# Films that contain manganese: calculated maximum atomic spin moment and density of states near the Fermi level

The table below gives the maximum atomic spin moment and density of states near the Fermi level for 12 films that contain manganese. All values were obtained from r2SCAN calculations carried out in VASP. The crystal structures used in these calculations had been relaxed beforehand with PBE.

```
crystal	crystal structure	film	max. spin moment of an atom (μB)	DOS within 0.2 eV of the Fermi level (states/eV per atom)
Mn3CrB4(001)	–	8 Å, Cr at the surface	2.460	0.486
Mn3CoB4(001)	–	8 Å, Co at the surface	2.649	0.482
SrMnPbO4(001)	–	12 Å, Pb at the surface	2.817	0.088
Mn3Si(110)	Fm-3m	6.0 Å	3.080	0.896
MnGaGe(100)	P4/nmm	9.9 Å	3.406	0.478
NbMnP(010)	Pnma	7.2 Å	3.647	0.656
MgMnGe(100)	P4/nmm	9.7 Å	3.657	0.438
Mn3Sn(0001)	P6_3/mmc	6.5 Å	3.814	0.846
Mn2As(001)	P4/nmm	19.0 Å	3.898	0.590
MnFe2Co(110)	P4mm	4.0 Å	3.950	0.668
MnFeNi2(100)	I-4m2	3.6 Å	4.135	0.851
MnCoPd2(110)	Pmmm	8.9 Å	4.228	0.462
```

The maximum atomic spin moment and the density of states near the Fermi level vary largely independently of one another in the present data. Among the crystals considered, MnCoPd2(110) has the largest maximum atomic spin moment (4.228 μB), whereas Mn3CrB4(001) has the smallest maximum atomic spin moment (2.460 μB).